A table of minimum direct gap, ionisation energy and electron affinity for films with (100) faces

This table covers 6 films with (100) faces. The minimum direct gap, ionisation energy and electron affinity shown for each were computed with r2SCAN+D3(BJ), and the runs were done in the unnamed code. Before these calculations, all structures had been relaxed with r2SCAN.

| crystal | crystal structure | film | minimum direct gap (eV) | ionisation energy (eV) | electron affinity (eV) |
|---|---|---|---|---|---|
| BaLi2GeS4(100) | I-42m | 13.4 Å | 2.61 | 6.4 | 3.74 |
| Cd3SeS2(100) | Imm2 | 4.2 Å | 2.42 | 6.1 | 3.72 |
| In5Sb2P3(100) | Imm2 | 4.3 Å | 1.80 | 5.4 | 3.58 |
| SrBiClO2(100) | Cmcm | 5.7 Å | 2.86 | 6.4 | 3.51 |
| SrBiIO2(100) | Cmcm | 5.9 Å | 3.14 | 6.6 | 3.42 |
| Sr2GaSbO6(100) | I4/m | 5.5 Å | 2.66 | 5.4 | 2.93 |

If you sort the crystals by minimum direct gap, the ionisation energy mostly increases along with it, though a few crystals break the pattern. Compare Sr2GaSbO6(100) and Cd3SeS2(100). The minimum direct gap is larger for Sr2GaSbO6(100) (2.66 eV against 2.42 eV), but the ionisation energy of Sr2GaSbO6(100) is lower (5.4 eV against 6.1 eV), contrary to the trend. The minimum direct gap spans from 1.80 eV for In5Sb2P3(100) to 3.14 eV for SrBiIO2(100).